**The work function, maximum atomic spin moment and density of states near the Fermi level of films with (110) faces from calculation**

Table 1 lists the work function, maximum atomic spin moment and density of states near the Fermi level of 10 films with (110) faces. I calculated all values with PBE in CP2K.

| crystal | crystal structure | film | work function (eV) | max. spin moment of an atom (μB) | DOS within 0.2 eV of the Fermi level (states/eV per atom) |
|---|---|---|---|---|---|
| Co2Pd(110) | I4/mmm | 3.7 Å | 4.33 | 2.0 | 1.1 |
| MnZn2CdO4(110) | – | 9 Å, Mn at the surface | 4.20 | 4.8 | 0.1 |
| Li3Al2Fe3(110) | – | 8 Å, Li at the surface | 3.44 | 2.5 | 0.7 |
| Ti5Al3Si2(110) | – | 10 Å, Si at the surface | 3.77 | 0.3 | 0.8 |
| FeRu(110) | – | 8 Å, Ru at the surface | 5.29 | 2.7 | 1.2 |
| MnO(110) | rock salt | 9.4 Å | 3.37 | 5.0 | 0.5 |
| Al2Fe3Ru3(110) | – | 8 Å, Ru at the surface | 4.80 | 2.6 | 1.0 |
| Fe2CoCu(110) | Pmmm | 4.2 Å | 4.56 | 2.9 | 1.1 |
| Fe2CoAu(110) | Pmmm | 8.7 Å | 4.70 | 2.9 | 1.0 |
| Co3Ir2Si5(110) | – | 10 Å, Ir at the surface | 4.71 | 0.7 | 0.4 |

Of the crystals in the table, MnO(110) has the largest maximum atomic spin moment, 5.0 μB, and Ti5Al3Si2(110) has the smallest, 0.3 μB. Knowing the work function of a crystal here gives no clear indication of its maximum atomic spin moment.